Calculated densities of states near the Fermi level of crystals of space group Imma

Below are 17 crystals of space group Imma with their densities of states near the Fermi level. The values come from LDA calculations in FLEUR MaX-R8.1. Structural relaxation had been carried out beforehand with PBEsol. The mean atomic mass is fixed by the formula and is not an output of the calculations.

```json
[
  {"crystal": "InAu", "DOS within 0.2 eV of the Fermi level (states/eV per atom)": 0.28, "mean atomic mass (u)": 155.89},
  {"crystal": "TaVRe", "DOS within 0.2 eV of the Fermi level (states/eV per atom)": 0.92, "mean atomic mass (u)": 139.37},
  {"crystal": "HfVRe", "DOS within 0.2 eV of the Fermi level (states/eV per atom)": 0.52, "mean atomic mass (u)": 138.55},
  {"crystal": "CuAgHg", "DOS within 0.2 eV of the Fermi level (states/eV per atom)": 0.30, "mean atomic mass (u)": 124.00},
  {"crystal": "Sn", "DOS within 0.2 eV of the Fermi level (states/eV per atom)": 0.47, "mean atomic mass (u)": 118.71},
  {"crystal": "InAg", "DOS within 0.2 eV of the Fermi level (states/eV per atom)": 0.33, "mean atomic mass (u)": 111.34},
  {"crystal": "ZrVRe", "DOS within 0.2 eV of the Fermi level (states/eV per atom)": 0.61, "mean atomic mass (u)": 109.46},
  {"crystal": "InCuAg", "DOS within 0.2 eV of the Fermi level (states/eV per atom)": 0.30, "mean atomic mass (u)": 95.41},
  {"crystal": "TiVRe", "DOS within 0.2 eV of the Fermi level (states/eV per atom)": 0.52, "mean atomic mass (u)": 95.01},
  {"crystal": "MgZnPt", "DOS within 0.2 eV of the Fermi level (states/eV per atom)": 0.31, "mean atomic mass (u)": 94.92},
  {"crystal": "CdCuAg", "DOS within 0.2 eV of the Fermi level (states/eV per atom)": 0.34, "mean atomic mass (u)": 94.61},
  {"crystal": "NbCoCu", "DOS within 0.2 eV of the Fermi level (states/eV per atom)": 1.31, "mean atomic mass (u)": 71.80},
  {"crystal": "AlCuAg", "DOS within 0.2 eV of the Fermi level (states/eV per atom)": 0.26, "mean atomic mass (u)": 66.13},
  {"crystal": "MgCuAg", "DOS within 0.2 eV of the Fermi level (states/eV per atom)": 0.39, "mean atomic mass (u)": 65.24},
  {"crystal": "ScMnCo", "DOS within 0.2 eV of the Fermi level (states/eV per atom)": 1.09, "mean atomic mass (u)": 52.94},
  {"crystal": "FePdB2", "DOS within 0.2 eV of the Fermi level (states/eV per atom)": 0.57, "mean atomic mass (u)": 45.97},
  {"crystal": "FeNiB2", "DOS within 0.2 eV of the Fermi level (states/eV per atom)": 0.48, "mean atomic mass (u)": 34.04}
]
```

NbCoCu has the highest density of states near the Fermi level in the table (1.31 states/eV per atom) and AlCuAg the lowest (0.26 states/eV per atom). The density of states near the Fermi level does not follow the mean atomic mass in any evident way in these data.